### Table of change in volume per atom, substitution energy and distance to the site's neighbours for niobium-doped crystals that contain silicon

The table lists the change in volume per atom, substitution energy and distance to the site's neighbours of 14 niobium-doped crystals that contain silicon, as calculated with r2SCAN in VASP 6.6.1.

<table>
<tr><th>crystal</th><th>crystal structure</th><th>defect</th><th>change in volume (%)</th><th>substitution energy (eV)</th><th>mean distance to neighbours (Å)</th></tr>
<tr><td>CoSi2</td><td>fluorite</td><td>Nb-doped, cell of 24 atoms</td><td>2.9</td><td>0.583</td><td>2.3538</td></tr>
<tr><td>W2MoSi6</td><td>C222</td><td>Nb-doped, cell of 36 atoms</td><td>0.6</td><td>-0.320</td><td>2.6312</td></tr>
<tr><td>Ta2Si</td><td>I4/mcm</td><td>Nb-doped, cell of 24 atoms</td><td>0.1</td><td>-0.065</td><td>3.0202</td></tr>
<tr><td>ScTaSiGeO8</td><td>I-4m2</td><td>Nb-doped, cell of 48 atoms</td><td>0.0</td><td>0.672</td><td>2.1288</td></tr>
<tr><td>CrSi2</td><td>P6_222</td><td>Nb-doped, cell of 27 atoms</td><td>3.2</td><td>0.029</td><td>2.5739</td></tr>
<tr><td>Ti5Si3</td><td>P6_3/mcm</td><td>Nb-doped, cell of 32 atoms</td><td>0.5</td><td>0.221</td><td>2.6330</td></tr>
<tr><td>HfTi7Si8</td><td>Pm</td><td>Nb-doped, cell of 32 atoms</td><td>0.2</td><td>0.230</td><td>2.6477</td></tr>
<tr><td>TaSiC2</td><td>P3m1</td><td>Nb-doped, cell of 36 atoms</td><td>0.0</td><td>0.117</td><td>2.0904</td></tr>
<tr><td>Zr3SiO8</td><td>Cmmm</td><td>Nb-doped, cell of 24 atoms</td><td>-0.9</td><td>2.534</td><td>2.0785</td></tr>
<tr><td>TiSi</td><td>Cmmm</td><td>Nb-doped, cell of 32 atoms</td><td>0.6</td><td>0.364</td><td>2.7744</td></tr>
<tr><td>TaSiAs</td><td>P4/nmm</td><td>Nb-doped, cell of 24 atoms</td><td>0.1</td><td>-0.324</td><td>2.6945</td></tr>
<tr><td>CrCo2Si</td><td>Heusler</td><td>Nb-doped, cell of 32 atoms</td><td>2.1</td><td>-0.447</td><td>2.4608</td></tr>
<tr><td>MoSi2</td><td>P6_222</td><td>Nb-doped, cell of 27 atoms</td><td>0.9</td><td>-0.181</td><td>2.6377</td></tr>
<tr><td>ZrTiSi4</td><td>F222</td><td>Nb-doped, cell of 36 atoms</td><td>-1.2</td><td>-0.256</td><td>2.7135</td></tr>
</table>

No clear relation between substitution energy and change in volume per atom is seen in this table. Of all crystals in the table, Nb-doped ZrTiSi4 has the smallest change in volume per atom (-1.2 %) and Nb-doped CrSi2 the largest (3.2 %).

All defects are taken as neutral. Their energies are given for atoms exchanged with the pure elements.